The table lists the volume per atom, density and elastic constant C12 of 9 crystals of two elements, calculated with PBE in SIESTA.

```
crystal              volume per atom (Å³)  density (g/cm³)  C12 (GPa)
NbZn2 (cubic Laves)                  14.9              8.3      81.87
NbIr3 (Cu3Au type)                   15.0             18.5     224.68
TaC (P-62m)                          12.2             13.1     241.54
GaN (rock salt)                       9.9              7.0     135.07
SnS (rock salt)                      25.4              4.9      15.06
PtP2 (Pa-3)                          16.0              8.9      74.99
Si3Sn (P-4m2)                        24.3              3.5      23.93
AgPt3 (Cu3Au type)                   16.0             18.0     173.18
LiAg2 (cubic Laves)                  20.0              6.1      44.71
```

Where the elastic constant C12 is higher, the density is usually higher too. Compare GaN and PtP2: the elastic constant C12 of GaN is higher (135.07 GPa against 74.99 GPa), but its density is lower (7.0 g/cm³ against 8.9 g/cm³). The elastic constant C12 ranges from 15.06 GPa for SnS to 241.54 GPa for TaC.